### Table: density and Debye temperature for crystals of two elements

The table below lists the density and Debye temperature of 18 crystals of two elements, all calculated with PET-OMat-S in UPET 0.3.1.

| crystal | structure | density (g/cm³) | elastic Debye temperature (K) |
|---|---|---|---|
| SrSi2 | I4_1/amd | 3.45 | 370.32 |
| NiF2 | P4_2/mnm | 4.65 | 462.17 |
| Ta2O5 | C2/m | 5.63 | 268.33 |
| SnC | zinc blende | 6.61 | 470.96 |
| TaAl3 | I4/mmm | 6.79 | 469.85 |
| Mg2Pt | P6_222 | 7.04 | 265.03 |
| Ni4N | Pm-3m | 8.01 | 434.81 |
| MnCo | CsCl type | 8.16 | 502.25 |
| VCo2 | CdI2 type | 8.16 | 291.21 |
| Mn3Fe2 | I4/mmm | 8.27 | 438.16 |
| Fe5Ni3 | C2 | 8.32 | 377.52 |
| Co3Rh | R-3m | 9.75 | 473.61 |
| Fe3Pd | P-6m2 | 9.81 | 490.34 |
| Cu3Pb | R-3m | 10.38 | 180.07 |
| NiRu3 | Pmmm | 11.46 | 509.66 |
| NbW4 | Fmmm | 16.64 | 341.16 |
| Ta2W3 | C2/m | 17.97 | 284.21 |
| MnPt7 | Cmmm | 19.18 | 235.66 |

There is no clear pattern linking the density to the Debye temperature in this table. The density ranges from 3.45 g/cm³ for SrSi2 up to 19.18 g/cm³ for MnPt7.